# Calculated volume per atom and band gap for crystals of space group P4/mmm that contain oxygen

The volume per atom and band gap shown for the following 9 crystals of space group P4/mmm that contain oxygen were obtained by calculation, with r2SCAN as the method and VASP 6.6.1 as the code.

```
crystal    volume per atom (Å³)  band gap (eV)
MgTiAl2O6                  9.26           0.63
ScTaCd2O6                 12.85           0.25
BaCaTa2O6                 13.25           0.00
NbPbNO2                   13.38           0.24
Nb4TlO5F                  13.43           0.00
SrFeO2                    13.77           0.55
SrZnO2                    13.85           0.00
Ba2ZrRuO6                 13.94           0.00
BaMgO2                    16.67           0.72
```

Of all entries, MgTiAl2O6 shows the smallest volume per atom, 9.26 Å³, while BaMgO2 shows the largest, 16.67 Å³. Knowing the volume per atom of a crystal here says little about its band gap.